Maximum atomic spin moment, density of states near the Fermi level and mean nearest-neighbour distance of films that contain iron

The entries in the table are the maximum atomic spin moment, density of states near the Fermi level and mean nearest-neighbour distance of 14 films that contain iron, computed with r2SCAN in the unnamed code.

```
crystal            crystal structure                     film  max. spin moment of an atom (μB)  DOS within 0.2 eV of the Fermi level (states/eV per atom)  mean nearest-neighbour distance (Å)
Zr3FeCo2B3C3(100)                  –  10 Å, Fe at the surface                              2.66                                                      0.401                                1.814
Ba2FeBiO6(110)                 Fm-3m                   11.7 Å                              2.87                                                      0.044                                2.061
Sr2Fe2Se2OF2(100)             I4/mmm                    6.0 Å                              3.61                                                      0.103                                2.321
FeCo8Ni3(10-10)                P-31m                    3.7 Å                              2.93                                                      0.844                                2.324
FeNi3(311)                Cu3Au type                    4.2 Å                              3.30                                                      0.699                                2.341
Fe2Co3Ge(10-10)                P-3m1                    6.9 Å                              3.25                                                      0.395                                2.391
Al2Fe3Co5(110)                     –  10 Å, Al at the surface                              3.02                                                      0.251                                2.404
Fe6Co5Ni(010)                   Cmmm                   11.9 Å                              3.14                                                      0.532                                2.414
FeCo(110)                  CsCl type                   10.0 Å                              3.13                                                      0.415                                2.424
FeCo4Ni4(001)                 I4/mmm                    5.2 Å                              3.29                                                      0.997                                2.440
Al3Fe4(101)                   I4/mmm                    8.7 Å                              3.01                                                      0.535                                2.471
GaFe3(311)                Cu3Au type                    6.5 Å                              3.01                                                      0.656                                2.477
Fe3Pt(311)                Cu3Au type                    5.5 Å                              3.31                                                      0.672                                2.518
FeSn(10-11)                   P6/mmm                    5.2 Å                              2.81                                                      0.677                                2.604
```

The largest maximum atomic spin moment in the table belongs to Sr2Fe2Se2OF2(100) (3.61 μB), the smallest to Zr3FeCo2B3C3(100) (2.66 μB). The mean nearest-neighbour distance does not follow the maximum atomic spin moment in any recognisable way here.